Crystals of space group P-3m1 that contain silicon: lattice parameter a, formation energy and density

Below are the calculated lattice parameter a, formation energy and density of 8 crystals of space group P-3m1 that contain silicon. The calculations used LDA as implemented in SIESTA. The mean atomic mass depends only on the formula of a crystal and is therefore not part of the calculated results.

| crystal | a (Å) | formation energy (eV/atom) | density (g/cm³) | mean atomic mass (u) |
|---|---|---|---|---|
| Ir3Si2 | 3.9526 | -0.630 | 15.1 | 126.57 |
| Pd3Si2 | 4.0516 | -0.499 | 8.6 | 75.09 |
| Pt3Si2 | 4.1036 | -0.521 | 13.7 | 128.28 |
| CaLi2SiO4 | 2.9306 | -2.555 | 2.9 | 18.25 |
| Ru3Si2 | 3.9528 | -0.294 | 8.8 | 71.88 |
| Ni2RuSi6 | 3.8302 | -0.417 | 5.3 | 43.00 |
| NbAlSiC | 3.0096 | -0.052 | 5.0 | 40.00 |
| Co2NiSi6 | 3.7371 | -0.591 | 5.1 | 38.34 |

There is a general tendency for a higher mean atomic mass to go with a higher density. A departure from this pattern is seen for Pd3Si2 and Ru3Si2. Their mean atomic masses are 75.09 u and 71.88 u, so Pd3Si2 has the higher mean atomic mass, but the densities are 8.6 g/cm³ and 8.8 g/cm³, so the density of Pd3Si2 is lower. In density, the table spans from CaLi2SiO4, at 2.9 g/cm³, up to Ir3Si2, at 15.1 g/cm³.